Crystals of two elements: calculated density and volume per atom

Listed below are the calculated density and volume per atom of 8 crystals of two elements. All values come from PBEsol calculations carried out in Quantum ESPRESSO.

| crystal | structure | density (g/cm³) | volume per atom (Å³) |
|---|---|---|---|
| Hf8Cr | I4/mmm | 13.5 | 20.3 |
| ZrCo2 | cubic Laves | 8.9 | 13.1 |
| In5Ag9 | P3m1 | 9.3 | 19.6 |
| NiSi | Pnma | 6.1 | 11.8 |
| AlCu | CsCl type | 5.8 | 12.9 |
| VGa2 | P6/mmm | 7.5 | 14.1 |
| FeNi3 | Cmmm | 9.1 | 10.6 |
| TiB2 | I4_1/amd | 4.6 | 8.3 |

Crystals with a larger volume per atom tend to have a higher density as well. The tendency does not hold for every pair. For AlCu, the volume per atom is larger than for FeNi3 (12.9 Å³ and 10.6 Å³), but the density is lower (5.8 g/cm³ and 9.1 g/cm³). The density is the mean atomic mass divided by the volume per atom. With the mass in u and the volume in Å³, multiplying by 1.6605 gives the density in g/cm³. The volume per atom is largest for Hf8Cr, at 20.3 Å³, and smallest for TiB2, at 8.3 Å³.